The table lists basal-plane product of resistivity and mean free path and density of states near the Fermi level for 18 crystals of three elements, calculated with r2SCAN in the unnamed code.

| crystal | structure | basal-plane product of resistivity and mean free path (×10⁻¹⁶ Ω m²) | DOS within 0.2 eV of the Fermi level (states/eV per atom) |
|---|---|---|---|
| YAuSn | P6_3mc | 90.9 | 0.1 |
| SrAgO2 | P4/mmm | 14.5 | 0.2 |
| Zr3C2N | I4/mmm | 13.8 | 0.2 |
| NbGeSb | P4/nmm | 42.4 | 0.2 |
| CaRu2P2 | I4/mmm | 21.5 | 0.3 |
| Cu2AgPt | I4/mmm | 12.3 | 0.3 |
| Ta2RuW | P4/mmm | 18.2 | 0.4 |
| In2Au2Pd | P-3m1 | 10.0 | 0.4 |
| Sc2AsSe | R-3m | 13.9 | 0.4 |
| TaW2Mo3 | P4/mmm | 8.6 | 0.5 |
| LaAlGa | P-6m2 | 16.7 | 0.5 |
| NbVSi | P3m1 | 10.6 | 0.5 |
| Ti3AlRu2 | P4/mmm | 16.8 | 0.6 |
| TiMoC | I4_1md | 13.4 | 0.6 |
| TiAl2Co | P4/mmm | 10.1 | 0.7 |
| AlRu2Mo3 | P4/mmm | 5.8 | 0.7 |
| TaWN2 | P3m1 | 9.1 | 0.7 |
| NiRhRu2 | P3m1 | 5.4 | 1.1 |

Of the crystals listed, YAuSn has the largest basal-plane product of resistivity and mean free path (90.9 ×10⁻¹⁶ Ω m²) and NiRhRu2 the smallest basal-plane product of resistivity and mean free path (5.4 ×10⁻¹⁶ Ω m²). Where the density of states near the Fermi level is higher, the basal-plane product of resistivity and mean free path is mostly smaller. One exception is Ti3AlRu2 compared with Cu2AgPt: its density of states near the Fermi level is higher (0.6 states/eV per atom against 0.3 states/eV per atom), but its basal-plane product of resistivity and mean free path is larger (16.8 ×10⁻¹⁶ Ω m² against 12.3 ×10⁻¹⁶ Ω m²).